Computed minimum direct gaps for crystals of three elements

The table reports minimum direct gaps for 11 crystals of three elements. These values were not measured but calculated, with revPBE in GPAW. The crystal structures had previously been relaxed with PBEsol. It should be kept in mind that the mean atomic mass follows from the formula and is not a calculated result.

| crystal | mean atomic mass (u) | minimum direct gap (eV) |
|---|---|---|
| Li2WO4 (spinel) | 37.39 | 4.71 |
| MgZn2Te3 (P3m1) | 89.64 | 1.54 |
| ScTlSe2 (R-3m) | 101.82 | 1.00 |
| Ba3SnS5 (I4/mcm) | 76.78 | 1.69 |
| Si5CN8 (I-4) | 18.89 | 2.60 |
| BaTiO3 (Amm2) | 46.64 | 2.49 |
| K3VO4 (I-42m) | 29.03 | 3.87 |
| Al6SbAs5 (P31m) | 54.86 | 1.44 |
| RuAsS (P2_1/c) | 69.35 | 1.30 |
| Si5PbN8 (I-4) | 32.83 | 2.48 |
| Al2GaP3 (P3m1) | 36.10 | 2.24 |

Values of the minimum direct gap range from 1.00 eV for ScTlSe2 to 4.71 eV for Li2WO4. An inverse relation between minimum direct gap and mean atomic mass is seen: the crystals with a larger minimum direct gap mostly show a lower mean atomic mass. One deviation is seen for Li2WO4 compared with Si5CN8: the minimum direct gap is larger for Li2WO4 (4.71 eV) than for Si5CN8 (2.60 eV), whereas the mean atomic mass of Li2WO4 (37.39 u) is higher than that of Si5CN8 (18.89 u). A mean minimum direct gap of 3.69 eV is obtained for the 3 crystals that contain oxygen, and one of 1.79 eV for the rest.